This table lists the Poisson's ratio and band gap of 7 crystals of three elements. All values were calculated with rVV10 in the unnamed plane-wave code.

```
crystal          Poisson's ratio  band gap (eV)
PNF2 (Cmc2_1)               0.30           5.40
ThCaBr6 (Pmma)              0.32           2.09
H16C11S2 (P-1)              0.36           1.57
Ga4SeS3 (Cm)                0.25           0.91
NbMo3S8 (Imm2)              0.26           0.00
Nb3SnS8 (P-3m1)             0.22           0.00
TiInP2 (P4/mmm)             0.27           0.00
```

The Poisson's ratio spans a range from 0.22 for Nb3SnS8 to 0.36 for H16C11S2. Crystals with a larger band gap tend to have a higher Poisson's ratio as well.

The tendency does not always hold. For PNF2 the band gap is 5.40 eV, for H16C11S2 it is 1.57 eV. The Poisson's ratio of PNF2 is 0.30, which is lower than the 0.36 of H16C11S2. Also look at Ga4SeS3 and TiInP2. With 0.91 eV, Ga4SeS3 has a larger band gap than TiInP2, which has 0.00 eV. The Poisson's ratio does not follow. It is 0.25 for Ga4SeS3 and 0.27 for TiInP2. So the Poisson's ratio of Ga4SeS3 is lower.